The calculations used PBEsol as implemented in the unnamed plane-wave code. They were carried out for 9 films that contain titanium. The table gives the resulting work function and mean nearest-neighbour distance.

\begin{tabular}{lrrrr}
\hline
crystal & crystal structure & film & work function (eV) & mean nearest-neighbour distance (Å) \\
\hline
Ti2Pd3Pt3(111) & – & 9 Å, Pd at the surface & 5.1 & 2.6036 \\
HfTi2TaSi4(010) & – & 10 Å, Hf at the surface & 3.9 & 2.4751 \\
TiTaSi4(100) & Amm2 & 3.5 Å & 4.7 & 2.4690 \\
Hf2TiC3(110) & I4/mmm & 11.3 Å & 4.3 & 2.1917 \\
Ti3Ta2AlC3(11-20) & – & 9 Å, Al at the surface & 3.9 & 2.0671 \\
Ti3CN2(100) & C2/m & 4.5 Å & 3.8 & 2.0556 \\
TiWC2(11-20) & P-6m2 & 5.4 Å & 4.4 & 2.0191 \\
HfTi3B2C2(100) & – & 9 Å, Hf at the surface & 3.3 & 2.0159 \\
LiTi2O4(010) & Imm2 & 6.0 Å & 2.6 & 1.9117 \\
\hline
\end{tabular}

The mean nearest-neighbour distance and the work function tend to rise together. This holds for most, though not necessarily all, entries. Compare HfTi2TaSi4(010) with TiWC2(11-20). HfTi2TaSi4(010) has the larger mean nearest-neighbour distance of the two, 2.4751 Å against 2.0191 Å. Its work function is still smaller, 3.9 eV against 4.4 eV. This pair is an exception. Ti2Pd3Pt3(111) has the largest work function of the table, 5.1 eV. LiTi2O4(010) has the smallest, 2.6 eV.